**Calculated surface energy and mean nearest-neighbour distance for films with (010) faces**

For 13 films with (010) faces, the surface energy and mean nearest-neighbour distance were calculated with PET-OMat-S, using UPET, and the results are collected in the following table.

| crystal | crystal structure | film | surface energy (J/m²) | mean nearest-neighbour distance (Å) |
|---|---|---|---|---|
| CoAs2(010) | P2_1/c | 11.6 Å | 1.1 | 2.3127 |
| Zr2NbN3(010) | Immm | 9.1 Å | 1.1 | 2.1917 |
| Cu2SiSe3(010) | Cc | 5.8 Å | 0.2 | 2.3253 |
| AgW4(010) | Fmmm | 4.5 Å | 2.3 | 2.6224 |
| TiNbGe2(010) | Cmmm | 4.7 Å | 0.8 | 2.6365 |
| Mg3Se2S(010) | Cmc2_1 | 10.8 Å | 0.4 | 2.4663 |
| ScWO4(010) | Cmmm | 3.5 Å | 1.0 | 2.0347 |
| GdScSi2(010) | Amm2 | 8.3 Å | 1.3 | 2.6382 |
| CoNiSi2(010) | Pmn2_1 | 15.4 Å | 2.4 | 2.2800 |
| CoNiB2(010) | Amm2 | 5.8 Å | 2.7 | 1.9112 |
| CoNiGe2(010) | Pmc2_1 | 6.0 Å | 1.8 | 2.3029 |
| ZrGa2(010) | Cmmm | 12.8 Å | 1.2 | 2.8196 |
| VWSi2Ge2(010) | Cmmm | 12.0 Å | 1.6 | 2.5718 |

In this table, the surface energy and the mean nearest-neighbour distance show no clear relation.